This table holds elastic constant C11, Debye temperature and volume per atom of 12 crystals that contain caesium. Each value is a MACE-MPA-0 result from MACE.

\begin{tabular}{lrrrr}
\hline
crystal & structure & C11 (GPa) & elastic Debye temperature (K) & volume per atom (Å³) \\
\hline
CsRbICl & P4mm & 19.0 & 101.1 & 49.476 \\
Cs2MoCl6 & Fm-3m & 11.0 & 107.1 & 34.831 \\
Cs2AgSbI6 & P4/mmm & 39.8 & 117.4 & 45.823 \\
Cs4TlCl5 & I4 & 24.8 & 118.7 & 42.323 \\
CsSnI2Br & P4/mmm & 37.8 & 130.1 & 46.677 \\
Cs2AuPI6 & P4/mmm & 51.0 & 130.2 & 40.165 \\
Cs2SnPbCl6 & P4/mmm & 48.7 & 171.0 & 36.897 \\
CsGeBr3 & cubic perovskite & 49.7 & 181.7 & 35.728 \\
CsErSe4 & P4/nbm & 65.0 & 187.3 & 29.649 \\
Cs3NbO8 & I-42m & 58.5 & 208.7 & 20.001 \\
CsScPBr & R3m & 52.9 & 209.9 & 30.865 \\
CsLaHf2O6 & P4/mmm & 287.3 & 446.7 & 14.489 \\
\hline
\end{tabular}

- Crystals with a higher elastic constant C11 mostly have a higher Debye temperature as well.
- CsErSe4 and CsScPBr go against this. CsErSe4 has the higher elastic constant C11 (65.0 GPa against 52.9 GPa), yet its Debye temperature is lower: 187.3 K against 209.9 K.
- CsLaHf2O6 has the highest Debye temperature in the table, 446.7 K. CsRbICl has the lowest, 101.1 K.